Here 13 films that contain boron are set out with their surface energy and mean nearest-neighbour distance. None of these figures is measured: each was computed with SevenNet-l3i5 in SevenNet.

| crystal | crystal structure | film | surface energy (J/m²) | mean nearest-neighbour distance (Å) |
|---|---|---|---|---|
| Fe4B3(001) | C2/c | 7.4 Å | 3.0 | 1.93 |
| TaNbB2(010) | Amm2 | 6.5 Å | 3.6 | 2.13 |
| BAs(110) | zinc blende | 11.8 Å | 1.0 | 2.05 |
| W2B(101) | I4/mcm | 9.1 Å | 3.7 | 2.33 |
| FeB4(001) | Pnnm | 7.5 Å | 3.1 | 1.76 |
| Fe2MoB4(001) | Immm | 18.8 Å | 2.4 | 1.95 |
| TiB(001) | Pnma | 11.3 Å | 2.9 | 2.04 |
| TiTaB2(10-10) | R-3m | 5.6 Å | 2.0 | 2.08 |
| Co3B(010) | Pnma | 9.8 Å | 2.9 | 2.02 |
| AlB2Sb2As(11-20) | P3m1 | 3.8 Å | 0.7 | 2.17 |
| BN(11-20) | wurtzite | 8.9 Å | 2.0 | 1.51 |
| MgFeB4(11-20) | P6/mmm | 7.5 Å | 1.6 | 1.91 |
| CoNiB2(001) | P2_1/m | 5.3 Å | 2.1 | 1.96 |

In this table there is no clear relation between the surface energy and the mean nearest-neighbour distance.